This table holds calculated densities of states near the Fermi level for 7 crystals that contain germanium. The calculations used optB88-vdW as implemented in SIESTA 5.4.2. Geometries come from an earlier relaxation with r2SCAN. Mean atomic mass is taken from the formula, not from the calculations.

| crystal | structure | mean atomic mass (u) | DOS within 0.2 eV of the Fermi level (states/eV per atom) |
|---|---|---|---|
| V3Ge | Pm-3n | 56 | 1.46 |
| Ta3Ge | Pm-3n | 154 | 1.12 |
| Nb3Ge | Pm-3n | 88 | 1.39 |
| Mo3Ge | Pm-3n | 90 | 0.54 |
| CaCo2Ge2 | I4/mmm | 61 | 0.47 |
| Ti2NiPd3Ge3 | Amm2 | 77 | 0.95 |
| TiVGe4 | F222 | 65 | 0.46 |

Range of the density of states near the Fermi level: from 0.46 states/eV per atom for TiVGe4 to 1.46 states/eV per atom for V3Ge. The density of states near the Fermi level and the mean atomic mass show no consistent connection here. V3Ge 1.46 states/eV per atom, Nb3Ge 1.39 states/eV per atom, Ta3Ge 1.12 states/eV per atom: one element replaced down the group, the density of states near the Fermi level down at each step.